**Table of mean nearest-neighbour distance and surface energy for films that contain rhenium**

We look at 14 films that contain rhenium in this table. The mean nearest-neighbour distance and surface energy were calculated with PET-MAD-S 1.6, using UPET.

```
crystal         crystal structure    film  mean nearest-neighbour distance (Å)  surface energy (J/m²)
YRe2(10-10)              P6_3/mmc  14.1 Å                               2.7541                   2.25
ZrRe2(10-10)             P6_3/mmc  13.7 Å                               2.6992                   2.90
IrRe3(100)                 I4/mmm   5.8 Å                               2.6870                   3.89
HfRe2(10-10)             P6_3/mmc  13.6 Å                               2.6846                   3.09
TiTaRe2(110)              Heusler   8.9 Å                               2.6574                   3.31
ReW4(100)                    C2/m  19.4 Å                               2.6490                   3.83
ReW2(001)                    Fmmm   6.6 Å                               2.6462                   3.65
ReTe2(110)                   Pa-3   9.2 Å                               2.6230                   1.04
TaRe2(110)                 I4/mmm   4.5 Å                               2.5473                   2.88
TaReSi4(100)                 C2/m   4.0 Å                               2.5299                   1.80
ReMoTe2S2(110)               Imm2   5.1 Å                               2.4508                   0.60
ReTeS(001)                  F-43m   5.1 Å                               2.4298                   0.64
PtReTe2S2(110)               Imm2  10.2 Å                               2.4166                   0.47
CsReN2F2(001)                C2/c   6.1 Å                               1.9968                   0.15
```

Of all crystals here, IrRe3(100) has the highest surface energy: 3.89 J/m². CsReN2F2(001) has the lowest surface energy: 0.15 J/m². Compare the surface energy with the mean nearest-neighbour distance. On the whole, a higher surface energy comes with a larger mean nearest-neighbour distance. The tendency does not always hold. For ReW4(100) the surface energy is 3.83 J/m², for YRe2(10-10) it is 2.25 J/m². The mean nearest-neighbour distance of ReW4(100) is 2.6490 Å, which is smaller than the 2.7541 Å of YRe2(10-10).